This table holds calculated band gaps for 8 crystals of space group Imm2 that contain phosphorus. The calculations used r2SCAN and were run in VASP. For the structures, I used the result of a relaxation with PBEsol done before these runs. Mean atomic masses are taken from the formulas and are not calculated results. Whether each of these crystals can actually be made is not something these calculations show, and some exist only on paper.

```
crystal     band gap (eV)  mean atomic mass (u)
Ga5SbAs2P2           0.87                    68
Al5SbAs2P2           1.23                    47
AlB4AsP4             0.00                    27
TaNbP2               0.00                    84
In5SbAs2P2           0.23                    91
NiSi2P3              0.00                    35
B3SbP2               0.69                    36
AlGaInP3             1.82                    51
```

I see no clear connection between the band gap and the mean atomic mass of these crystals.